The following table presents calculated values of the mean nearest-neighbour distance and density for 14 crystals of space group P1. The calculations were performed in UPET with PET-OMat-S. It should be kept in mind that the mean atomic mass follows from the formula and is therefore not an outcome of the calculations.

```
crystal         mean atomic mass (u)  mean nearest-neighbour distance (Å)  density (g/cm³)
Sc2Al6Ga3InP12                  39.5                               2.3982              3.0
ScAl6Ga3In2P12                  42.4                               2.3992              3.2
MgCr2P2O10                      23.3                               1.6431              3.4
Al5Ga2InAs2P6                   45.3                               2.4072              3.4
Si10Ge5Sn                       47.7                               2.3953              3.6
Mg3ZnSi2Ge2N8                   28.2                               1.8629              4.1
Al2Ga3InAs4P2                   61.6                               2.4387              4.3
HfSnTeSe2S                     102.5                               2.5138              4.8
AlGa3Sb2As2                     78.7                               2.5421              4.9
AlIn4Sb4As                     104.8                               2.6982              5.2
ZnCu2SnSe3S                     72.5                               2.3845              5.2
YGa9In2N12                      46.4                               1.9856              6.0
TaNbP2                          84.0                               2.5380              8.7
Co6PtRh4Ir                      96.0                               2.5511             12.4
```

A tendency can be observed for the density to be higher in crystals whose mean atomic mass is higher, though not without exceptions. HfSnTeSe2S departs from this tendency: its mean atomic mass is higher than that of YGa9In2N12 (102.5 u against 46.4 u), yet its density is lower (4.8 g/cm³ against 6.0 g/cm³). Since density is the mean atomic mass divided by the volume per atom, heavier atoms can be offset by a larger volume. This is the case for HfSnTeSe2S, whose volume per atom of 35.66 Å³ exceeds the 12.95 Å³ of YGa9In2N12, so that HfSnTeSe2S is the less dense crystal. The density ranges from 3.0 g/cm³ for Sc2Al6Ga3InP12 to 12.4 g/cm³ for Co6PtRh4Ir.